### Elastic constant C11, Poisson's ratio and maximum zone-centre phonon frequency without LO shift for crystals that contain scandium

The data cover 13 crystals that contain scandium. Their elastic constant C11, Poisson's ratio and maximum zone-centre phonon frequency without LO shift were computed in UPET at the PET-OMat-S level. These calculations do not tell whether each crystal can be made. A few of them have only been described on paper.

```
crystal              C11 (GPa)  Poisson's ratio  max. phonon at Γ, no LO shift (cm⁻¹)
ScGa3C3 (P6_3/mmc)      347.75           0.1916                                 657.9
Sc2Pd2Pb (P4/mbm)       147.36           0.3252                                 224.4
Ba2ScTaO6 (P4/mmm)      288.39           0.2356                                 719.5
Sc2TlBi3 (P-6m2)         40.72           0.4353                                 186.2
Sc3AlCu2 (P4/mmm)       114.73           0.2909                                 277.2
ScTiBi2O6 (R3)          197.38           0.3404                                 624.6
ScVHg (I4mm)            139.12           0.3374                                 220.6
Sc2InBi3 (P-6m2)         48.79           0.4590                                 198.4
Sc3SnB (Pm-3m)          198.96           0.1910                                 494.9
Sc3Al3Ga2Pt (P-62m)     175.93           0.2124                                 355.8
Sc2Ga3InN6 (P31m)       230.54           0.3060                                 631.9
Sc5AlN6 (P31m)          236.32           0.3016                                 650.6
ScAgSe2 (P4/mmm)        104.72           0.3700                                 178.3
```

Among these crystals, the elastic constant C11 is highest for ScGa3C3 (347.75 GPa). It is lowest for Sc2TlBi3 (40.72 GPa). In most cases, the crystal with the higher maximum zone-centre phonon frequency without LO shift also has the higher elastic constant C11. Some pairs break this pattern. Ba2ScTaO6 and ScGa3C3 go against this tendency. Ba2ScTaO6 has the higher maximum zone-centre phonon frequency without LO shift of the two (719.5 cm⁻¹ against 657.9 cm⁻¹). Yet its elastic constant C11 is lower (288.39 GPa against 347.75 GPa).